# Table of longitudinal speed of sound, lattice parameter a and bulk modulus for crystals of space group Imm2 that contain tin

For 7 crystals of space group Imm2 that contain tin, the table gives the longitudinal speed of sound, lattice parameter a and bulk modulus as calculated with PET-OMAD-S in UPET 0.3.1. No calculation is needed for the mean atomic mass, which follows from the formula.

<table>
<tr><th>crystal</th><th>longitudinal speed of sound (km/s)</th><th>a (Å)</th><th>mean atomic mass (u)</th><th>bulk modulus (GPa)</th></tr>
<tr><td>Si4GeSn</td><td>5.8</td><td>3.986</td><td>50.6</td><td>73</td></tr>
<tr><td>SiSn</td><td>4.4</td><td>4.212</td><td>73.4</td><td>53</td></tr>
<tr><td>SiGe2Sn3</td><td>3.9</td><td>4.254</td><td>88.2</td><td>52</td></tr>
<tr><td>Si5Ge7Sn2</td><td>5.0</td><td>4.012</td><td>63.3</td><td>67</td></tr>
<tr><td>Si3Ge3Sn4</td><td>4.4</td><td>4.179</td><td>77.7</td><td>57</td></tr>
<tr><td>Mg6SiGeSn</td><td>5.5</td><td>4.575</td><td>40.6</td><td>47</td></tr>
<tr><td>Si3Sn7</td><td>3.6</td><td>3.839</td><td>91.5</td><td>60</td></tr>
</table>

No crystal in the table exceeds the longitudinal speed of sound of Si4GeSn (5.8 km/s), and none falls below that of Si3Sn7 (3.6 km/s). A higher mean atomic mass mostly goes with a lower longitudinal speed of sound. A counterexample is Si4GeSn, whose mean atomic mass of 50.6 u is higher than the 40.6 u of Mg6SiGeSn, while its longitudinal speed of sound, 5.8 km/s, is higher than the 5.5 km/s found for Mg6SiGeSn.